So far I have finished 6 crystals of space group P6_3mc. The table shows their band gap and static permittivity, all calculated with PBEsol in the unnamed plane-wave code.

```
crystal  band gap (eV)  static relative permittivity
YAlCO              1.3                          18.6
Al2BN3             4.2                          11.0
ScAl2N3            3.2                          10.8
Al2GaN3            3.1                           9.2
ZnS                2.1                           8.9
CuSeCN             1.8                           5.8
```

Among these results, YAlCO has the smallest band gap (1.3 eV) and Al2BN3 the largest band gap (4.2 eV). Knowing the static permittivity of a crystal here tells me little about its band gap.